**Computed density of states near the Fermi level, density and mean nearest-neighbour distance for crystals of space group F-43m**

What follows are the calculated density of states near the Fermi level, density and mean nearest-neighbour distance of 8 crystals of space group F-43m. The method was PBEsol, and the program was Quantum ESPRESSO 7.5.

| crystal | DOS within 0.2 eV of the Fermi level (states/eV per atom) | density (g/cm³) | mean nearest-neighbour distance (Å) |
|---|---|---|---|
| MnFeAgGe | 0.585 | 8.860 | 2.6076 |
| BaInCuH6 | 0.131 | 4.739 | 1.8971 |
| YScIr4 | 0.624 | 14.727 | 2.7679 |
| Li2CuSn | 0.254 | 5.439 | 2.6891 |
| Li2GaRh | 0.331 | 6.002 | 2.5591 |
| TaAlNiAg | 0.527 | 10.509 | 2.6785 |
| Li2CuGe | 0.255 | 4.895 | 2.5474 |
| Li2CuPb | 0.259 | 7.373 | 2.7509 |

As a rule, the density of states near the Fermi level is higher where the density is higher. Li2CuSn and Li2CuGe break the pattern. The density of Li2CuSn, 5.439 g/cm³, is higher than the 4.895 g/cm³ of Li2CuGe. Even so, its density of states near the Fermi level is lower: 0.254 states/eV per atom against 0.255 states/eV per atom. Among the crystals, 4 contain copper. Their mean density of states near the Fermi level is 0.225 states/eV per atom, compared with 0.517 states/eV per atom for the others. Of all the crystals here, YScIr4 has the highest density of states near the Fermi level, at 0.624 states/eV per atom. BaInCuH6 has the lowest, at 0.131 states/eV per atom.